Table: maximum shift of a host atom and defect formation energy for nitrogen vacancies

The table below gives the maximum shift of a host atom and defect formation energy of 15 nitrogen vacancies, all calculated with MACE-MPA-0 in MACE.

```json
[
  {"crystal": "ScZr2CN2", "crystal structure": "P3m1", "defect": "N vacancy (next to 6 Zr), cell of 23 atoms", "max. shift of a host atom (Å)": 0.05, "defect formation energy (eV)": 3.591},
  {"crystal": "ZrHfN2", "crystal structure": "P4/mmm", "defect": "N vacancy (next to 4 Hf and 2 Zr), +1% biaxial strain in the (001) plane, cell of 31 atoms", "max. shift of a host atom (Å)": 0.05, "defect formation energy (eV)": 3.109},
  {"crystal": "V4C3N", "crystal structure": "Pm-3m", "defect": "N vacancy, cell of 31 atoms", "max. shift of a host atom (Å)": 0.12, "defect formation energy (eV)": 0.695},
  {"crystal": "TaNb3N4", "crystal structure": "Pmm2", "defect": "N vacancy (next to 5 Nb and 1 Ta), cell of 31 atoms", "max. shift of a host atom (Å)": 0.01, "defect formation energy (eV)": 3.348},
  {"crystal": "Al2Ga3InN6", "crystal structure": "Cm", "defect": "N vacancy (site 5 of 6), cell of 35 atoms", "max. shift of a host atom (Å)": 0.36, "defect formation energy (eV)": 2.930},
  {"crystal": "HfNbCN", "crystal structure": "P-6m2", "defect": "N vacancy, cell of 31 atoms", "max. shift of a host atom (Å)": 0.08, "defect formation energy (eV)": 2.199},
  {"crystal": "GaAl3N4", "crystal structure": "R-3m", "defect": "N vacancy (next to 6 Al), cell of 31 atoms", "max. shift of a host atom (Å)": 0.07, "defect formation energy (eV)": 5.108},
  {"crystal": "TiTaNb2N4", "crystal structure": "P3m1", "defect": "N vacancy (next to 3 Ta and 3 Ti), +1.5% biaxial strain in the (0001) plane, cell of 31 atoms", "max. shift of a host atom (Å)": 0.12, "defect formation energy (eV)": 2.034},
  {"crystal": "YBe2BrN2", "crystal structure": "P-6m2", "defect": "N vacancy, cell of 23 atoms", "max. shift of a host atom (Å)": 0.54, "defect formation energy (eV)": 2.100},
  {"crystal": "Ti2VCN2", "crystal structure": "P3m1", "defect": "N vacancy (next to 3 Ti and 3 V), cell of 23 atoms", "max. shift of a host atom (Å)": 0.09, "defect formation energy (eV)": 2.055},
  {"crystal": "LiMgN", "crystal structure": "Pnma", "defect": "N vacancy, cell of 23 atoms", "max. shift of a host atom (Å)": 0.22, "defect formation energy (eV)": 3.297},
  {"crystal": "Zr2HfTiN4", "crystal structure": "Pmm2", "defect": "N vacancy (site 1 of 4), cell of 31 atoms", "max. shift of a host atom (Å)": 0.09, "defect formation energy (eV)": 2.960},
  {"crystal": "MnFe7N2", "crystal structure": "P4/mmm", "defect": "N vacancy, cell of 39 atoms", "max. shift of a host atom (Å)": 0.10, "defect formation energy (eV)": 1.042},
  {"crystal": "HfN", "crystal structure": "NiAs type", "defect": "N vacancy, −3% biaxial strain in the (0001) plane, cell of 35 atoms", "max. shift of a host atom (Å)": 0.03, "defect formation energy (eV)": -0.064},
  {"crystal": "Y3Sc2AlN6", "crystal structure": "P2/m", "defect": "N vacancy (next to 4 Sc and 2 Y), cell of 23 atoms", "max. shift of a host atom (Å)": 0.26, "defect formation energy (eV)": 3.062}
]
```

I see no clear link between the maximum shift of a host atom and the defect formation energy here. The defect formation energy is highest for the N vacancy in GaAl3N4 (5.108 eV) and lowest for the N vacancy in HfN (-0.064 eV). All defects here are neutral. Their energies refer to atoms exchanged with the pure elements.